# Calculated substitution energy and distance to the site's neighbours of phosphorus-doped crystals that contain sulfur

For 10 phosphorus-doped crystals that contain sulfur, the substitution energy and distance to the site's neighbours were computed with PET-OMAD-S using UPET, and the results are given in the table.

```
crystal,crystal structure,defect,substitution energy (eV),mean distance to neighbours (Å)
TiTeS,–,"P-doped, sheet, cell of 36 atoms",1.64,2.3877
Cu3AsS4,I-42m,"P-doped, cell of 32 atoms",-0.63,2.1148
Rh3Sn2S2,R-3m,"P-doped, cell of 28 atoms",0.16,2.2797
CuS2,Pa-3,"P-doped, cell of 24 atoms",0.28,2.0558
Rh3Pb2S2,R-3m,"P-doped, cell of 28 atoms",0.46,2.2790
Ge2SeS3,–,"P-doped, sheet, cell of 36 atoms",1.48,2.3859
TaAgS3,Cmcm,"P-doped, cell of 30 atoms",1.26,2.4490
Cu2GeSe2S,Cmc2_1,"P-doped, cell of 36 atoms",0.30,2.2576
PbS,rock salt,"P-doped, cell of 32 atoms",1.51,2.8846
TiS,WC type,"P-doped, cell of 54 atoms",0.77,2.4483
```

There is a general tendency for the distance to the site's neighbours to be larger when the substitution energy is higher. Against this tendency, the distance to the site's neighbours of P-doped TiTeS is smaller than that of P-doped TaAgS3, 2.3877 Å as opposed to 2.4490 Å, even though P-doped TiTeS has the higher substitution energy of the two (1.64 eV as opposed to 1.26 eV).

In the case of P-doped Ge2SeS3 and P-doped TiS, too, the expected relation does not hold. The substitution energy of P-doped Ge2SeS3 is higher (1.48 eV versus 0.77 eV for P-doped TiS), but the distance to the site's neighbours of P-doped Ge2SeS3 is smaller (2.3859 Å versus 2.4483 Å). Separating the 3 crystals that contain copper from the rest gives mean distance to the site's neighbours values of 2.1427 Å and 2.4449 Å respectively. Among these crystals, P-doped PbS shows the largest distance to the site's neighbours (2.8846 Å), while P-doped CuS2 shows the smallest (2.0558 Å). All defects considered are neutral. Their energies are given for atoms exchanged with the pure elements.